Formation energy, mean nearest-neighbour distance, density and Poisson's ratio for a set of crystals of space group Pnma

For 9 crystals of space group Pnma, the formation energy, mean nearest-neighbour distance, density and Poisson's ratio were calculated with SevenNet-l3i5, using SevenNet. The values are given in the table below.

| crystal | formation energy (eV/atom) | mean nearest-neighbour distance (Å) | density (g/cm³) | Poisson's ratio |
|---|---|---|---|---|
| BaSO3 | −2.19 | 1.7921 | 4.21 | 0.31 |
| CuAsO | −0.34 | 1.8974 | 5.75 | 0.38 |
| Na2HIO | −1.34 | 1.9366 | 2.50 | 0.32 |
| MgGeO3 | −2.03 | 1.9457 | 5.04 | 0.26 |
| HfSnO3 | −2.51 | 2.1431 | 7.97 | 0.27 |
| CoAs | −0.33 | 2.3049 | 8.27 | 0.35 |
| NbReP | −0.61 | 2.4808 | 11.53 | 0.42 |
| ZrSi | −0.93 | 2.6102 | 5.55 | 0.28 |
| HfTaSi | −0.67 | 2.6541 | 12.10 | 0.33 |

NbReP is found to have the highest Poisson's ratio in the table (0.42), while MgGeO3 has the lowest (0.26). As a rule, the crystals with the higher Poisson's ratio are also those with the higher formation energy. This does not hold for NbReP and CoAs. The Poisson's ratio of NbReP is higher (0.42 against 0.35), but its formation energy is lower (−0.61 eV/atom against −0.33 eV/atom).